Results for crystals that contain oxygen: formation energy and band gap

This section turns to 12 crystals that contain oxygen, whose formation energy and band gap were computed with PBE as implemented in Quantum ESPRESSO 7.5 and are listed in the table that follows.

\begin{tabular}{lrrr}
\hline
crystal & structure & formation energy (eV/atom) & band gap (eV) \\
\hline
ZrTi3S5O3 & Amm2 & -1.83 & 0.00 \\
La2ZnMo3O10 & I-4m2 & -2.21 & 0.00 \\
Mn2SbAsO6 & R3m & -1.36 & 0.00 \\
CdCu2O3 & Cm & -0.54 & 0.00 \\
BaSrIn2O5 & Cm & -2.07 & 0.95 \\
MgSn5O6 & Cm & -1.43 & 1.18 \\
LiO & P6\_3/mmc & -1.41 & 2.06 \\
Li7AuO4 & R-3m & -1.43 & 2.59 \\
Mg2ZnO3 & Immm & -2.22 & 2.71 \\
Ta3NbO10 & Amm2 & -2.75 & 2.71 \\
Mg4SiSnO8 & F-43m & -2.46 & 3.01 \\
Mg2Al3GaO8 & C2/m & -2.69 & 3.82 \\
\hline
\end{tabular}

Within this set, CdCu2O3 has the highest formation energy, at −0.54 eV/atom, whereas Ta3NbO10 has the lowest formation energy, at −2.75 eV/atom. On the whole, crystals with a larger band gap tend to have a lower formation energy, although the tendency is not without exceptions. LiO runs against this tendency: its band gap of 2.06 eV is larger than that of La2ZnMo3O10 (0.00 eV), yet its formation energy, −1.41 eV/atom, is higher than the −2.21 eV/atom found for La2ZnMo3O10. Likewise, Li7AuO4 has a larger band gap than BaSrIn2O5, with 2.59 eV as opposed to 0.95 eV, but its formation energy is higher: −1.43 eV/atom for Li7AuO4 and −2.07 eV/atom for BaSrIn2O5.